For 11 cobalt-doped crystals, the maximum atomic spin moment and distance to the site's neighbours shown below come from calculations with r2SCAN, run in the unnamed plane-wave code.

| crystal | crystal structure | defect | max. spin moment of an atom (μB) | mean distance to neighbours (Å) |
|---|---|---|---|---|
| GeO2 | P4_12_12 | Co-doped, cell of 24 atoms | 3.141 | 1.779 |
| GaN | wurtzite | Co-doped, cell of 36 atoms | 2.744 | 1.948 |
| CrFeO3 | R-3 | Co-doped, cell of 40 atoms | 3.766 | 1.957 |
| AlGaO3 | R-3 | Co-doped, cell of 40 atoms | 2.929 | 2.018 |
| ZnS | P6_3mc | Co-doped, cell of 32 atoms | 2.429 | 2.304 |
| MgGeAs2 | I-42d | Co-doped, cell of 40 atoms | 2.063 | 2.318 |
| RuS2 | Pnnm | Co-doped, cell of 24 atoms | 1.098 | 2.333 |
| RuP4 | P-1 | Co-doped, cell of 30 atoms | 0.832 | 2.343 |
| GaFe3 | Cu3Au type | Co-doped, cell of 32 atoms | 2.618 | 2.566 |
| HgTe | zinc blende | Co-doped, cell of 32 atoms | 2.331 | 2.605 |
| Ag3Pt | Cu3Au type | Co-doped, cell of 32 atoms | 2.045 | 2.844 |

Where the maximum atomic spin moment is larger, the distance to the site's neighbours is mostly smaller. Co-doped GaFe3 and Co-doped MgGeAs2 go against this tendency. Co-doped GaFe3 has the larger maximum atomic spin moment (2.618 μB against 2.063 μB), yet its distance to the site's neighbours is larger than that of Co-doped MgGeAs2: 2.566 Å compared with 2.318 Å. A further case is Co-doped HgTe set beside Co-doped RuS2. Here the larger maximum atomic spin moment belongs to Co-doped HgTe, 2.331 μB against 1.098 μB, yet Co-doped HgTe comes out with a distance to the site's neighbours of 2.605 Å, which is larger than the 2.333 Å of Co-doped RuS2. Co-doped Ag3Pt tops the list for distance to the site's neighbours with 2.844 Å, while Co-doped GeO2 comes last with 1.779 Å. With a maximum atomic spin moment of 2.063 μB against 2.045 μB, Co-doped MgGeAs2 and Co-doped Ag3Pt are close in that respect. Their distances to the site's neighbours are not, at 2.318 Å and 2.844 Å.